For this report, the mean nearest-neighbour distance, surface energy, work function and density of states near the Fermi level of 9 films that contain copper were calculated with PBEsol using VASP, and the results are collected in the following table.

| crystal | crystal structure | film | mean nearest-neighbour distance (Å) | surface energy (J/m²) | work function (eV) | DOS within 0.2 eV of the Fermi level (states/eV per atom) |
|---|---|---|---|---|---|---|
| CuSnO2(100) | I4mm | 3.8 Å | 1.97 | 0.4 | 4.776 | 0.2 |
| CuAgSn(001) | I4/mmm | 12.6 Å | 2.69 | 0.6 | 4.434 | 0.3 |
| Cu2NCl(100) | C2 | 7.1 Å | 1.88 | 0.7 | 5.470 | 0.4 |
| Al3CuPt(11-20) | P3m1 | 6.3 Å | 2.48 | 1.4 | 4.652 | 0.3 |
| AlCu4(10-11) | R-3m | 9.0 Å | 2.46 | 1.4 | 4.367 | 0.3 |
| NiCu4(10-11) | R-3m | 6.5 Å | 2.43 | 2.0 | 4.684 | 0.6 |
| CoNiCu2(100) | I-4m2 | 3.5 Å | 2.36 | 2.1 | 4.846 | 1.1 |
| Hf2Cu(100) | I4/mmm | 7.8 Å | 2.74 | 2.3 | 3.570 | 1.0 |
| Co2Ni2Cu(001) | Immm | 18.6 Å | 2.41 | 2.9 | 4.578 | 1.2 |

There is a tendency in the table for a higher density of states near the Fermi level to go together with a higher surface energy, even if not every crystal fits it. An example that breaks the trend is Cu2NCl(100), whose density of states near the Fermi level of 0.4 states/eV per atom is higher than the 0.3 states/eV per atom of Al3CuPt(11-20), but whose surface energy of 0.7 J/m² is lower than the 1.4 J/m² of Al3CuPt(11-20). Taking only the 3 crystals that contain nickel, the mean density of states near the Fermi level is 1.0 states/eV per atom, while for the remaining crystals it is 0.4 states/eV per atom. The two ends of the range of density of states near the Fermi level are Co2Ni2Cu(001), with the highest density of states near the Fermi level of 1.2 states/eV per atom, and CuSnO2(100), with the lowest density of states near the Fermi level of 0.2 states/eV per atom.